Calculations with MACE-MPA-0+D3(BJ) in MACE gave the density, mean nearest-neighbour distance and formation energy shown here. The set covers 8 crystals that contain oxygen.

\begin{tabular}{lrrrr}
\hline
crystal & structure & density (g/cm³) & mean nearest-neighbour distance (Å) & formation energy (eV/atom) \\
\hline
SrLi4B2O6 & P4\_2/mnm & 2.78 & 1.65 & -2.626 \\
HfGeO4 & P6\_3mc & 3.43 & 1.77 & -2.568 \\
Ti3GeO8 & Cm & 4.03 & 1.85 & -2.857 \\
La2SO6 & C2/c & 5.49 & 1.89 & -3.025 \\
CaSnO3 & R-3 & 5.07 & 2.12 & -2.538 \\
Y2ZrHgO6 & P2\_1/c & 6.39 & 2.12 & -2.960 \\
Sr2ZrSnO6 & P4mm & 5.68 & 2.22 & -2.951 \\
Ba2SrHf3O9 & Cmmm & 8.00 & 2.25 & -3.619 \\
\hline
\end{tabular}

In most cases, where the density is higher, the formation energy is lower. Not all pairs follow the trend. CaSnO3 has a higher density than SrLi4B2O6 (5.07 g/cm³ vs. 2.78 g/cm³). Its formation energy is higher, though: -2.538 eV/atom vs. -2.626 eV/atom. The formation energy is highest for CaSnO3 and lowest for Ba2SrHf3O9. The two values are -2.538 eV/atom and -3.619 eV/atom. Some of these crystals exist only on paper. Whether all of them can be made is not shown by calculations like these.